**Computed band gap and maximum zone-centre phonon frequency without LO shift for a set of crystals that contain oxygen**

For 9 crystals that contain oxygen, the band gap and maximum zone-centre phonon frequency without LO shift were calculated with PBEsol using the unnamed plane-wave code, and the results are collected in the table below.

| crystal | structure | band gap (eV) | max. phonon at Γ, no LO shift (cm⁻¹) |
|---|---|---|---|
| Zn4Se3O | R3m | 0.0 | 499.2 |
| MgPb3O4 | P4/mmm | 0.0 | 580.3 |
| ZnIn2SiO6 | P4/mmm | 0.0 | 845.1 |
| CaRuO3 | Cmcm | 0.0 | 661.6 |
| Ti3PbO8 | Cmmm | 1.0 | 757.2 |
| BaTiO3 | P6_3/mmc | 1.8 | 776.0 |
| Ba3ZrTi2O9 | P-3m1 | 2.2 | 770.6 |
| Ca2TaAlO6 | Fm-3m | 3.6 | 910.3 |
| HfSiO4 | C2/m | 4.8 | 1048.2 |

HfSiO4 tops the table for maximum zone-centre phonon frequency without LO shift with 1048.2 cm⁻¹, while Zn4Se3O comes last with 499.2 cm⁻¹. On the whole, the band gap tends to rise with the maximum zone-centre phonon frequency without LO shift. The tendency does not hold for ZnIn2SiO6 and Ti3PbO8. The maximum zone-centre phonon frequency without LO shift is 845.1 cm⁻¹ for ZnIn2SiO6 and 757.2 cm⁻¹ for Ti3PbO8, while the band gap is 0.0 eV and 1.0 eV respectively, so the band gap of ZnIn2SiO6 is smaller.